Table of maximum shift of a host atom and defect formation energy for point defects in crystals that contain hafnium

Maximum shift of a host atom and defect formation energy of 13 point defects in crystals that contain hafnium, from PBE calculations in VASP.

| crystal | crystal structure | defect | max. shift of a host atom (Å) | defect formation energy (eV) |
|---|---|---|---|---|
| Hf2S | P6_3/mmc | S interstitial, cell of 25 atoms | 0.2 | -1.00 |
| HfTi3CN3 | P4/mmm | N vacancy (next to 6 Ti), cell of 31 atoms | 0.2 | 2.04 |
| ZrHfCN | R3m | N interstitial, cell of 29 atoms | 0.2 | 2.53 |
| HfWO4 | P4/mmm | Hf-on-W antisite, cell of 24 atoms | 0.0 | -6.15 |
| Zr2HfTiN2 | Amm2 | Hf vacancy, cell of 23 atoms | 0.2 | 3.31 |
| Hf4CN3 | Pm-3m | N-on-C antisite, cell of 32 atoms | 0.0 | -1.22 |
| HfTiSi2O8 | Cmmm | O interstitial, cell of 25 atoms | 0.7 | 1.66 |
| Hf2VAlO8 | I-4 | V-on-Hf antisite (site 1 of 2), cell of 24 atoms | 0.2 | 5.14 |
| Hf2TiCN2 | Imm2 | N-on-C antisite, cell of 30 atoms | 0.0 | -1.38 |
| Hf10CuSn7 | P-31m | Sn-on-Hf antisite (14-fold site), cell of 36 atoms | 0.1 | 1.29 |
| Hf6Ta2TeSe14S | – | Hf vacancy (site 3 of 4), sheet, cell of 23 atoms | 0.4 | 4.85 |
| HfBe5 | P6/mmm | Be-on-Hf antisite, cell of 54 atoms | 0.2 | 1.28 |
| Zr2Hf2C3N | R3m | C vacancy (next to 3 Hf and 3 Zr), cell of 31 atoms | 0.1 | 1.61 |

- Mostly, a crystal with a larger maximum shift of a host atom also has a higher defect formation energy.
- For the O interstitial in HfTiSi2O8 the maximum shift of a host atom is larger than for the V-on-Hf antisite in Hf2VAlO8 (0.7 Å, 0.2 Å), but the defect formation energy is lower (1.66 eV, 5.14 eV).
- The same holds for the S interstitial in Hf2S against the C vacancy in Zr2Hf2C3N, where the maximum shift of a host atom is larger for the S interstitial in Hf2S (0.2 Å against 0.1 Å) while the defect formation energy is lower (-1.00 eV against 1.61 eV).
- Of all entries, the V-on-Hf antisite in Hf2VAlO8 has the highest defect formation energy and the Hf-on-W antisite in HfWO4 the lowest defect formation energy, with 5.14 eV and -6.15 eV.

Each defect is neutral, and its energy counts atoms as exchanged with the pure elements.